Computed formation energy, volume per atom, maximum zone-centre phonon frequency without LO shift and Young's modulus of crystals that contain niobium

Below are formation energy, volume per atom, maximum zone-centre phonon frequency without LO shift and Young's modulus of 11 crystals that contain niobium. They come from PET-OMAD-S calculations run in UPET.

```
crystal,structure,formation energy (eV/atom),volume per atom (Å³),"max. phonon at Γ, no LO shift (cm⁻¹)",Young's modulus (GPa)
NbMoCN,P3m1,-0.696,10.4,703.80,491.64
Nb3V3CN5,Cm,-1.141,9.5,802.54,432.33
TaNbVC3,I4mm,-0.576,10.4,761.43,412.84
ZrNb7N8,Cmmm,-1.278,10.6,624.39,366.57
ZrTaNbSi6,P2,-0.621,14.9,375.48,262.81
NbWMo2,Pm,-0.063,15.9,257.72,234.18
Ta2Nb4C3,P-3m1,-0.581,13.8,642.91,205.13
NbGaC2,P-3m1,0.314,12.7,668.33,168.99
ZrHfNb2W2,Pmma,-0.035,18.7,291.90,124.77
TaNbBi2,Cm,0.363,22.4,213.19,114.28
Ta3Nb3Pb2,R32,0.160,18.7,209.80,110.30
```

Sorting by the volume per atom roughly sorts the crystals by the Young's modulus in reverse. ZrTaNbSi6 and NbGaC2 go against the tendency. The volume per atom is larger for ZrTaNbSi6, at 14.9 Å³ against 12.7 Å³. Its Young's modulus is still higher, at 262.81 GPa against 168.99 GPa.

For the 3 crystals that contain nitrogen, the mean Young's modulus is 430.18 GPa. For the rest it is 204.16 GPa. NbMoCN has the highest Young's modulus in the table, at 491.64 GPa. Ta3Nb3Pb2 has the lowest, at 110.30 GPa.